Computed maximum gap near the Fermi level, change in volume per atom and distance to the site's neighbours of point defects in crystals that contain gallium

Below you will find maximum gap near the Fermi level, change in volume per atom and distance to the site's neighbours of 6 point defects in crystals that contain gallium. The numbers come from r2SCAN calculations run in the unnamed code.

| crystal | crystal structure | defect | max. gap near the Fermi level (eV) | change in volume (%) | mean distance to neighbours (Å) |
|---|---|---|---|---|---|
| Al2Ga4SbAs5 | Pm | Ge-doped, cell of 48 atoms | 0.508 | −1.045 | 2.4325 |
| GaAgSe2 | I-42d | Sb-doped, cell of 40 atoms | 0.567 | 0.939 | 2.6424 |
| GaIn6P7 | R3m | 5.56% Ge | 0.597 | −0.492 | 2.4111 |
| ZnAlGaO4 | Imma | Au-doped, cell of 28 atoms | 1.613 | 3.160 | 2.1254 |
| GaN | wurtzite | 6.25% O, +2% biaxial strain in the (0001) plane | 1.914 | 0.744 | 2.0438 |
| Ga2O3 | C2/m | F-doped, cell of 30 atoms | 2.689 | 2.468 | 2.0924 |

Sorting by distance to the site's neighbours mostly sorts by maximum gap near the Fermi level in reverse: crystals with a larger distance to the site's neighbours generally show a smaller maximum gap near the Fermi level. Sb-doped GaAgSe2 and Ge-doped Al2Ga4SbAs5 are a case where it does not hold. Sb-doped GaAgSe2 has 2.6424 Å for distance to the site's neighbours and Ge-doped Al2Ga4SbAs5 has 2.4325 Å, yet the maximum gap near the Fermi level of Sb-doped GaAgSe2 is larger, at 0.567 eV against 0.508 eV.